10 crystals that contain barium are listed below with their volume per atom and density. All values were calculated with PET-OMat-S+D3(BJ) in UPET.

| crystal | volume per atom (Å³) | density (g/cm³) |
|---|---|---|
| BaLiH3 (cubic perovskite) | 12.330 | 3.97 |
| BaTi2PbO6 (Amm2) | 13.005 | 6.85 |
| Ba6Bi2PN (P-6m2) | 37.234 | 5.74 |
| BaSrTi2O6 (Fm-3m) | 12.451 | 5.56 |
| BaReH9 (P6_3/mmc) | 10.035 | 5.00 |
| Ba2BiSbO6 (Fm-3m) | 16.020 | 7.27 |
| BaTiO3 (Amm2) | 13.140 | 5.89 |
| BaCaTi2O6 (P4/mmm) | 12.180 | 5.03 |
| BaMgTi2O6 (Amm2) | 12.529 | 4.68 |
| Ba2SrTi3O9 (P4mm) | 12.725 | 5.65 |

A larger volume per atom mostly goes with a higher density in this table. BaLiH3 runs against this: its volume per atom is larger than that of BaReH9 (12.330 Å³ against 10.035 Å³), yet its density is lower (3.97 g/cm³ against 5.00 g/cm³). Relation used: density = mean atomic mass / volume per atom. For u and Å³, the factor 1.6605 converts the result to g/cm³. BaReH9 sits at the bottom in volume per atom with 10.035 Å³. Ba6Bi2PN sits at the top with 37.234 Å³.